**Defect formation energy, outward shift of the neighbours and maximum shift of a host atom across point defects in crystals that contain gallium**

What we had here were 14 point defects in crystals that contain gallium, and for each of them we calculated the defect formation energy, outward shift of the neighbours and maximum shift of a host atom with MACE-MPA-0, using MACE 0.3.16.

\begin{tabular}{lrrrrr}
\hline
crystal & crystal structure & defect & defect formation energy (eV) & mean outward shift of neighbours (Å) & max. shift of a host atom (Å) \\
\hline
Al4GaN5 & R3m & Ga-on-Al antisite (site 2 of 4), cell of 40 atoms & 1.85 & 0.05 & 0.059 \\
GaIn3P4 & R3m & In vacancy (site 2 of 3), cell of 31 atoms & 2.81 & -0.24 & 0.260 \\
Ga4GeO8 & C2/m & Ge-on-Ga antisite (4-fold site), cell of 26 atoms & 0.97 & -0.07 & 0.082 \\
GaIn2Sb3 & P3m1 & In vacancy (site 1 of 2), cell of 23 atoms & 1.23 & -0.35 & 0.359 \\
GaIn2P3 & P3m1 & In-on-P antisite (next to 4 In), +0.5\% biaxial strain in the (0001) plane, cell of 24 atoms & 1.98 & 0.18 & 0.241 \\
AlGaPN & P3m1 & N vacancy (next to 1 Al and 3 Ga), cell of 35 atoms & 2.92 & -0.02 & 0.174 \\
AlGa7P8 & P3m1 & Al-on-P antisite (site 1 of 8), cell of 48 atoms & 1.96 & 0.06 & 0.060 \\
AlGaCu2O4 & C2/m & Cu vacancy, +2.4\% biaxial strain in the (10-10) plane, cell of 31 atoms & 0.72 & 0.08 & 0.078 \\
Ga2SbP & R3m & Ga-on-P antisite, cell of 28 atoms & 0.90 & 0.04 & 0.053 \\
GaInS2 & – & Ga-on-In antisite, sheet, cell of 36 atoms & -0.39 & -0.16 & 0.195 \\
GaAlP2 & P3m1 & P vacancy (next to 3 Al and 1 Ga), cell of 35 atoms & 3.28 & -0.29 & 0.548 \\
AlGa3As2P2 & R3m & Ga-on-Al antisite, cell of 32 atoms & 0.24 & 0.01 & 0.015 \\
GaBP2 & P3m1 & B-on-Ga antisite (site 1 of 2), cell of 32 atoms & -0.07 & -0.25 & 0.261 \\
Sc2GaInO6 & R3 & Ga-on-In antisite, cell of 40 atoms & -0.55 & -0.12 & 0.190 \\
\hline
\end{tabular}

The P vacancy in GaAlP2 stood out with the largest maximum shift of a host atom of the set, 0.548 Å, and the Ga-on-Al antisite in AlGa3As2P2 with the smallest maximum shift of a host atom, 0.015 Å. There was a rough trend the other way round: a larger maximum shift of a host atom tended to come with a smaller outward shift of the neighbours. Take the In-on-P antisite in GaIn2P3 and the Ga-on-Al antisite in AlGa3As2P2. The In-on-P antisite in GaIn2P3 had a larger maximum shift of a host atom (0.241 Å vs. 0.015 Å) but a larger outward shift of the neighbours (0.18 Å vs. 0.01 Å), which went against the trend. Another case like that was the Cu vacancy in AlGaCu2O4 versus the Ga-on-P antisite in Ga2SbP. The maximum shift of a host atom of the Cu vacancy in AlGaCu2O4 came out at 0.078 Å and that of the Ga-on-P antisite in Ga2SbP at 0.053 Å, so the Cu vacancy in AlGaCu2O4 was ahead there, but the outward shift of the neighbours of the Cu vacancy in AlGaCu2O4 was larger at 0.08 Å, compared with 0.04 Å for the Ga-on-P antisite in Ga2SbP. For the defects, we used neutral charge states and energies relative to the pure elements, with which atoms were exchanged.